This table reports calculated bulk modulus, transverse speed of sound, density and volume per atom for 8 crystals of four elements. The calculations were made with PET-MAD-S 1.6 in UPET.

| crystal | bulk modulus (GPa) | transverse speed of sound (km/s) | density (g/cm³) | volume per atom (Å³) |
|---|---|---|---|---|
| Y2GaIn2As (Amm2) | 47.5 | 1.7 | 6.57 | 23.3 |
| RbKZrF6 (P-3m1) | 29.6 | 2.1 | 3.70 | 16.5 |
| Ca3Ag3SbP2 (P-62m) | 61.3 | 2.6 | 5.36 | 21.6 |
| HfTiAsC (P3m1) | 146.9 | 3.0 | 8.93 | 14.6 |
| Hf2TiWO8 (C2/m) | 222.1 | 3.1 | 8.43 | 11.8 |
| YV2InO8 (I-4) | 156.6 | 3.2 | 5.27 | 11.4 |
| ScGa4In3N8 (P1) | 159.3 | 3.4 | 6.11 | 13.2 |
| HfTiMo2N4 (P2/m) | 272.1 | 4.3 | 9.43 | 10.4 |

As a tendency, the transverse speed of sound and the volume per atom run in opposite directions: the crystals whose transverse speed of sound is higher mostly have a volume per atom that is smaller. The tendency does not hold for Ca3Ag3SbP2 and RbKZrF6. The transverse speed of sound is 2.6 km/s for Ca3Ag3SbP2 and 2.1 km/s for RbKZrF6, so it is higher for Ca3Ag3SbP2, whereas the volume per atom of Ca3Ag3SbP2 (21.6 Å³) is larger than that of RbKZrF6 (16.5 Å³). Among these crystals, the transverse speed of sound reaches its maximum of 4.3 km/s for HfTiMo2N4 and its minimum of 1.7 km/s for Y2GaIn2As. Taking the 3 crystals that contain hafnium as a group, I obtain a mean transverse speed of sound of 3.5 km/s, against 2.6 km/s for all other entries.

Such calculations cannot establish that all of these crystals can be made. Some of them have only been described on paper.